## Table of band gaps for crystals of space group R3

15 crystals of space group R3 were calculated with LDA in FLEUR. The table gives their band gaps. The calculations used structures previously relaxed with PBE. The mean atomic mass is not a calculated result. It follows from the formula.

```
crystal	mean atomic mass (u)	band gap (eV)
Mg2TiSiO6	22	3.301
Al2GaInO6	33	2.883
Mg2GeSnO6	34	2.263
AlGa2InO6	38	2.316
Mn2CoSnO6	38	0.000
LuAl2GaO6	39	3.539
LiNb2AgO6	40	2.459
AlCuSn2O6	42	0.000
GaCuSn2O6	47	0.000
TaNbCu2O6	50	0.519
InCuSn2O6	51	0.000
MgSn2PbO6	56	1.692
Al4Ni3Pt	60	0.000
Co3IrSi4	60	0.000
Co4SiGe3	60	0.000
```

- 3 entries contain cobalt. Their band gap averages 0.000 eV, compared with 1.581 eV for the others.
- Crystals with a larger band gap mostly have a lower mean atomic mass.
- Counterexample: MgSn2PbO6, band gap 1.692 eV, mean atomic mass 56 u, against Mn2CoSnO6, band gap 0.000 eV, mean atomic mass 38 u. The band gap is larger for MgSn2PbO6, the mean atomic mass higher.
- The same holds for LuAl2GaO6 and Mg2GeSnO6. With 3.539 eV, LuAl2GaO6 has a larger band gap than Mg2GeSnO6 at 2.263 eV, but its mean atomic mass of 39 u is higher than the value of 34 u found for Mg2GeSnO6.